**Crystals of three elements: degree of spin polarisation near the Fermi level, density of states near the Fermi level and maximum atomic spin moment**

Here we give calculated degree of spin polarisation near the Fermi level, density of states near the Fermi level and maximum atomic spin moment for 9 crystals of three elements. All values come from BLYP runs in VASP. Structural relaxation was done separately, with PBEsol.

```
crystal   structure  degree of spin polarisation (%)  DOS within 0.2 eV of the Fermi level (states/eV per atom)  max. spin moment of an atom (μB)
LaMn2Si2     I4/mmm                              3.2                                                      0.621                             1.754
CaMnSn       P4/nmm                             19.5                                                      0.863                             3.349
NbZn2Fe      P4/mmm                             22.0                                                      0.558                             2.374
MnFeF6          R-3                             43.2                                                      0.663                             3.689
Mn2PdPt        Pmmm                             45.2                                                      0.585                             3.757
InCo2Cu          Cm                             53.2                                                      0.947                             1.406
Co2CuPt          Cm                             68.2                                                      1.129                             1.705
Co2NiCu          Cm                             70.1                                                      1.069                             1.593
VSnO2          R-3m                             90.2                                                      0.966                             1.715
```

- As the maximum atomic spin moment rises, the density of states near the Fermi level mostly drops, though not in every case.
- Despite a maximum atomic spin moment of 3.349 μB, larger than the 1.754 μB of LaMn2Si2, CaMnSn has a density of states near the Fermi level of 0.863 states/eV per atom, which is higher than the 0.621 states/eV per atom of LaMn2Si2.
- In this set, the maximum atomic spin moment is largest for Mn2PdPt (3.757 μB) and smallest for InCo2Cu (1.406 μB).
- For the 4 crystals that contain manganese, the mean maximum atomic spin moment is 3.137 μB, compared with 1.759 μB for all other entries.